The following table holds the lattice parameter b and lattice parameter c of 8 crystals of space group Cmmm that contain oxygen. Each value was obtained from a PW91 calculation in GPAW 26.7.0.

| crystal | b (Å) | c (Å) |
|---|---|---|
| SiGeO4 | 6.1988 | 2.81 |
| TiSiO4 | 6.3608 | 2.81 |
| TiGeO4 | 6.5001 | 2.92 |
| SnSiO4 | 6.4944 | 2.97 |
| HfSiO4 | 6.5808 | 2.98 |
| ZrSiO4 | 6.6027 | 2.98 |
| HfGeO4 | 6.7093 | 3.07 |
| HfSnO4 | 6.8926 | 3.22 |

The 3 crystals that contain hafnium have a mean lattice parameter c of 3.09 Å. The others average 2.90 Å. As a rule, a larger lattice parameter c goes with a larger lattice parameter b, though the rule need not hold for every pair. SnSiO4 and TiGeO4 form an exception. The lattice parameter c of SnSiO4 (2.97 Å) is larger than that of TiGeO4 (2.92 Å). Even so, the lattice parameter b of SnSiO4 (6.4944 Å) is smaller than that of TiGeO4 (6.5001 Å).